For 10 sheets that contain selenium, layer spacing and minimum direct gap were computed. The method was PBE+D3(BJ), and the program was GPAW. The table shows the results.

```
crystal,form,layer spacing (Å),minimum direct gap (eV)
Al2SeS,"parallel, Se over a hollow",8.01,2.5
Ga2SeS,"parallel, S over a hollow",7.85,1.7
WSe2,2 layers,6.40,1.6
In2SeS,"turned 180°, Se over S",8.95,1.4
WMoSe4,3 layers,6.39,1.2
InSe,"turned 180°, Se over In",8.39,1.2
SnSeS,"turned 180°, S over S",5.99,1.1
WTeSe,"parallel, Se over W",6.62,1.0
PtSeS,"parallel, Se over Se",4.86,0.9
Bi5SbTe8Se,2 layers,10.09,0.5
```

Here the layer spacing says little about the minimum direct gap. No clear trend is seen. The minimum direct gap is largest for Al2SeS (2.5 eV) and smallest for Bi5SbTe8Se (0.5 eV).